## Computed net spin moment per atom and volume per atom for crystals of space group P4/mmm that contain molybdenum

For 8 crystals of space group P4/mmm that contain molybdenum we calculated the net spin moment per atom and volume per atom with PBE, using GPAW. The results are collected in the table below.

```json
[
  {"crystal": "HfMoSe4", "net moment per atom (μB)": 0.35, "volume per atom (Å³)": 22.16},
  {"crystal": "TaCo6Mo", "net moment per atom (μB)": 0.13, "volume per atom (Å³)": 11.81},
  {"crystal": "TiFe2Mo", "net moment per atom (μB)": 0.48, "volume per atom (Å³)": 13.30},
  {"crystal": "Co6WMo", "net moment per atom (μB)": 0.19, "volume per atom (Å³)": 11.62},
  {"crystal": "MnNi2Mo", "net moment per atom (μB)": 0.99, "volume per atom (Å³)": 12.61},
  {"crystal": "NbCo6Mo", "net moment per atom (μB)": 0.14, "volume per atom (Å³)": 11.79},
  {"crystal": "VMoN2", "net moment per atom (μB)": 0.12, "volume per atom (Å³)": 9.58},
  {"crystal": "AlCo6Mo", "net moment per atom (μB)": 0.16, "volume per atom (Å³)": 11.34}
]
```

A larger volume per atom is, on the whole, accompanied by a larger net spin moment per atom. HfMoSe4 and MnNi2Mo depart from this pattern: with 22.16 Å³ against 12.61 Å³, HfMoSe4 has the larger volume per atom, yet its net spin moment per atom of 0.35 μB is smaller than the 0.99 μB found for MnNi2Mo. The same holds for TaCo6Mo relative to Co6WMo. Although the volume per atom of TaCo6Mo (11.81 Å³) is larger than that of Co6WMo (11.62 Å³), the net spin moment per atom of TaCo6Mo (0.13 μB) is smaller than that of Co6WMo (0.19 μB). Of the crystals considered, HfMoSe4 has the largest volume per atom, at 22.16 Å³, whereas VMoN2, at 9.58 Å³, has the smallest.

As volumes from PBE usually exceed the measured values slightly, the resulting densities are expected to be slightly low.